## The maximum zone-centre phonon frequency without LO shift, lattice parameter a and Fermi velocity of crystals of the CsCl type from calculation

Listed below are the maximum zone-centre phonon frequency without LO shift, lattice parameter a and Fermi velocity of 10 crystals of the CsCl type. All values were calculated with r2SCAN in VASP.

| crystal | max. phonon at Γ, no LO shift (cm⁻¹) | a (Å) | mean Fermi velocity (×10⁵ m/s) |
|---|---|---|---|
| ThSn | 102.3 | 3.88 | 3.63 |
| AuMo | 110.1 | 3.22 | 3.68 |
| BeCo | 547.7 | 2.57 | 3.74 |
| PtRu | 162.9 | 3.09 | 4.24 |
| ThP | 185.8 | 3.56 | 5.15 |
| HfCo | 181.5 | 3.16 | 5.63 |
| LuCd | 112.5 | 3.65 | 5.82 |
| CoGe | 175.0 | 2.90 | 7.66 |
| SrIn | 111.1 | 4.06 | 8.46 |
| InPt | 125.7 | 3.29 | 10.94 |

For these crystals, lattice parameter a and Fermi velocity are not clearly related. The Fermi velocity ranges from 3.63 ×10⁵ m/s for ThSn to 10.94 ×10⁵ m/s for InPt.